Summary of elastic constant C13, shear modulus and elastic constant C11 for crystals of two elements

We calculated the elastic constant C13, shear modulus and elastic constant C11 of 10 crystals of two elements with LAK, using VASP, and the results are given below.

\begin{tabular}{lrrr}
\hline
crystal & C13 (GPa) & shear modulus (GPa) & C11 (GPa) \\
\hline
GaP (wurtzite) & 33.66 & 68.55 & 193.35 \\
Si3Ge (P-4m2) & 53.20 & 70.25 & 191.64 \\
SiGe (R-3m) & 29.97 & 64.70 & 175.28 \\
AlP (wurtzite) & 40.36 & 55.09 & 171.10 \\
Si3Sn (P-4m2) & 48.12 & 56.39 & 159.75 \\
AlAs (wurtzite) & 29.53 & 46.83 & 142.06 \\
Mg3As2 (P-3m1) & 24.83 & 23.14 & 110.57 \\
InP (wurtzite) & 34.68 & 28.91 & 104.40 \\
AlSb (wurtzite) & 21.36 & 33.34 & 101.41 \\
Mg3Sb2 (P-3m1) & 18.03 & 15.12 & 78.61 \\
\hline
\end{tabular}

A higher elastic constant C13 tended to go with a higher shear modulus. This did not hold for AlP and GaP. AlP had a higher elastic constant C13 (40.36 GPa, against 33.66 GPa for GaP), and yet its shear modulus was lower: 55.09 GPa against 68.55 GPa. Taken as a group, the 3 crystals that contain silicon averaged 43.76 GPa in elastic constant C13, the remaining ones 28.92 GPa. Of all entries, the elastic constant C13 was highest for Si3Ge (53.20 GPa) and lowest for Mg3Sb2 (18.03 GPa).